## The effective hole mass and minimum direct gap of crystals of space group Cm

Calculations with LDA in CP2K 2026.2 yield the effective hole mass and minimum direct gap of the 10 crystals of space group Cm in the table. The crystal structures had been relaxed beforehand with PBE. The column of mean atomic mass is derived from the formula rather than calculated.

| crystal | hole mass (mₑ) | minimum direct gap (eV) | mean atomic mass (u) |
|---|---|---|---|
| Si7SnC8 | 0.69 | 1.75 | 25.7 |
| MgZn2O3 | 0.68 | 1.33 | 33.8 |
| Al3Ga5N8 | 0.53 | 2.53 | 33.9 |
| ZrSiC2 | 1.65 | 0.31 | 35.8 |
| Sc2AlIn2BN6 | 1.27 | 1.42 | 36.8 |
| Al4As3P | 0.24 | 1.79 | 45.5 |
| Al4GaSb5 | 0.12 | 0.82 | 78.6 |
| Ge5Te3SeS | 0.25 | 0.65 | 85.7 |
| Zn6Te5S | 0.20 | 0.62 | 88.5 |
| Ge5Te4S | 0.25 | 0.67 | 90.6 |

Of the crystals listed, ZrSiC2 has the largest effective hole mass, at 1.65 mₑ, and Al4GaSb5 the smallest effective hole mass, at 0.12 mₑ. Where the effective hole mass is larger, the mean atomic mass is mostly lower. A counterexample is Ge5Te4S, whose effective hole mass of 0.25 mₑ is larger than the 0.12 mₑ of Al4GaSb5, while its mean atomic mass, 90.6 u, is higher than the 78.6 u found for Al4GaSb5. Averaged over the 3 crystals that contain sulfur, the effective hole mass is 0.23 mₑ, against 0.74 mₑ for the rest.